# Crystals of space group Pm: calculated volume per atom, formation energy and density

We report the volume per atom, formation energy and density of 13 crystals of space group Pm, calculated at the r2SCAN+D3(BJ) level with VASP. The column for mean atomic mass is taken from the formula and is not a result of the calculations.

```
crystal       volume per atom (Å³)  mean atomic mass (u)  formation energy (eV/atom)  density (g/cm³)
NbW3S8                       18.53                  75.1                     −0.8789             6.73
TiTeSe2                      23.20                  83.4                     −0.8262             5.97
Nb2W2Te2SeS5                 21.09                  87.3                     −0.8505             6.87
Ti2Te3Se3                    24.31                  89.4                     −0.7664             6.11
LuTaSe2S2                    23.59                  96.3                     −1.4588             6.78
ZrTaW2Se6S2                  21.35                  98.1                     −0.8919             7.64
WMoTeSe2S                    21.08                  99.6                     −0.6274             7.84
NbRhTe2Se2                   23.97                 101.5                     −0.6214             7.03
Ti2Te5Se                     25.96                 101.6                     −0.6421             6.50
Zr2Te3Se                     30.30                 107.4                     −1.1761             5.88
WMo3Te5Se3                   23.85                 112.2                     −0.3505             7.81
NbW3Te6Se2                   24.94                 130.7                     −0.2914             8.70
W2Te3Se                      24.88                 138.2                     −0.2066             9.23
```

A larger volume per atom is, for the most part, accompanied by a higher mean atomic mass. TiTeSe2 and WMoTeSe2S run counter to this tendency. The volume per atom of TiTeSe2 (23.20 Å³) exceeds that of WMoTeSe2S (21.08 Å³), whereas the mean atomic mass of TiTeSe2 (83.4 u) is lower than that of WMoTeSe2S (99.6 u).